Formation energy and Poisson's ratio for a set of crystals that contain indium

I ran PET-MAD-S 1.6 calculations in UPET 0.3.1 for 9 crystals that contain indium. The table gives the resulting formation energy and Poisson's ratio for each of them.

| crystal | structure | formation energy (eV/atom) | Poisson's ratio |
|---|---|---|---|
| ScInTe2 | R-3m | -1.0209 | 0.2137 |
| Sc2InN3 | P4/mmm | -1.4428 | 0.2158 |
| Ga5In2As7 | Cm | -0.4129 | 0.2499 |
| Al2Ga3InSb6 | Cm | -0.2328 | 0.2606 |
| Al5InAs5P | Pm | -0.5771 | 0.2642 |
| InBiN2 | P4/mmm | 0.5048 | 0.2661 |
| Al2In5N7 | R-3m | -0.2690 | 0.2701 |
| LiInAg2 | Heusler | -0.2138 | 0.3744 |
| In5AgAu4 | Pm | -0.1688 | 0.4043 |

The highest formation energy in the table belongs to InBiN2 (0.5048 eV/atom), the lowest to Sc2InN3 (-1.4428 eV/atom). As a rule, where the formation energy is higher, the Poisson's ratio is higher too. Compare InBiN2 with LiInAg2: with formation energy values of 0.5048 eV/atom and -0.2138 eV/atom, the formation energy of InBiN2 is higher. Its Poisson's ratio, however, is lower, at 0.2661 against 0.3744.